### Table of density, volume per atom and Fermi velocity for crystals that contain aluminium

For 16 crystals that contain aluminium, the density, volume per atom and Fermi velocity were calculated with rev-vdW-DF2, using CP2K 2026.2, and are collected in the following table. The mean atomic mass in the table was not calculated but follows from the formula of each crystal.

```
crystal     structure  density (g/cm³)  mean atomic mass (u)  volume per atom (Å³)  mean Fermi velocity (×10⁵ m/s)
Li2AlPd         F-43m             4.34                    37                  14.1                             8.5
Li2AlAg         F-43m             3.95                    37                  15.6                             9.9
TiAl         I4_1/amd             3.81                    37                  16.3                             2.9
Al2Cu    antifluorite             4.03                    39                  16.1                            11.5
AlBTeC           P3m1             4.75                    44                  15.5                             9.7
Al2CuRu        P4/mmm             6.76                    55                  13.4                             6.6
Ti2AlMo       Heusler             5.73                    55                  15.9                             3.1
Sc2AlAg         F-43m             4.78                    56                  19.5                             1.5
AlMo             Cmmm             6.66                    61                  15.3                             6.1
AlCoAg           I4mm             7.72                    65                  13.9                             4.5
AlRh        NiAs type             7.59                    65                  14.2                             4.9
AlCuAg   half-Heusler             6.34                    66                  17.3                            11.2
AlAg         I4_1/amd             6.59                    67                  17.0                            10.5
TaAl2          I4/mmm             7.78                    78                  16.7                             5.2
AlW2             Fmmm            14.00                   132                  15.6                             5.6
AlIr3      Cu3Au type            17.62                   151                  14.2                             3.3
```

The Fermi velocity ranges from 1.5 ×10⁵ m/s for Sc2AlAg to 11.5 ×10⁵ m/s for Al2Cu. Within this table, the density gives no clear indication of the Fermi velocity. Averaged over the 3 crystals that contain copper, the Fermi velocity comes to 9.8 ×10⁵ m/s. The other crystals give a mean of 5.8 ×10⁵ m/s.